Listed below are 8 point defects in crystals that contain thallium, each with its maximum shift of a host atom and defect formation energy, all calculated with PET-OMat-S as implemented in UPET 0.3.1.

\begin{tabular}{lrrrr}
\hline
crystal & crystal structure & defect & max. shift of a host atom (Å) & defect formation energy (eV) \\
\hline
TlI & CsCl type & I interstitial, cell of 33 atoms & 0.8 & 0.9 \\
Tl3AsSe3 & R3m & As-on-Tl antisite, cell of 28 atoms & 0.4 & 1.6 \\
La3Mg3Ga2Tl & P3 & Ga vacancy (next to 3 La and 6 Mg), cell of 26 atoms & 0.1 & 2.0 \\
RbTl5BrCl5 & Pmmm & Cl vacancy (site 1 of 3), cell of 23 atoms & 0.2 & 3.3 \\
TlPd3 & I4/mmm & H interstitial, cell of 33 atoms & 0.0 & -0.4 \\
Tl2WCl6 & Fm-3m & W-on-Tl antisite, cell of 36 atoms & 0.2 & 8.1 \\
Na6TlBi & R-3m & Na vacancy (next to 1 Bi, 10 Na and 3 Tl), cell of 31 atoms & 1.1 & 0.3 \\
InTlSb4 & P6/mmm & Sb-on-Tl antisite, cell of 36 atoms & 0.1 & 0.8 \\
\hline
\end{tabular}

Within this set of crystals, the defect formation energy does not appear to depend on the maximum shift of a host atom in any systematic way. Defect energies are reported for neutral defects, with atoms exchanged against the pure elements.